Table of density and volume per atom for crystals of two elements

The table below lists the density and volume per atom of 7 crystals of two elements, as calculated with WC in ABINIT 10.8.3.

| crystal | density (g/cm³) | volume per atom (Å³) |
|---|---|---|
| GeO2 (Fd-3m) | 2.773 | 20.89 |
| LuAl2 (cubic Laves) | 6.728 | 18.83 |
| Nb3Pt (Pm-3n) | 11.575 | 16.99 |
| Li3As (Fm-3m) | 2.796 | 14.21 |
| WSi2 (P6_222) | 9.924 | 13.39 |
| InN (rock salt) | 8.496 | 12.59 |
| LiO (P4_2/mnm) | 1.959 | 9.72 |

In this table, the density and the volume per atom show no clear relation. The density of a crystal follows from two quantities: the mean atomic mass and the volume per atom. Their ratio, with u and Å³ as units, times 1.6605 gives the density in g/cm³. Nb3Pt shows the highest density in the table (11.575 g/cm³), while the lowest belongs to LiO (1.959 g/cm³).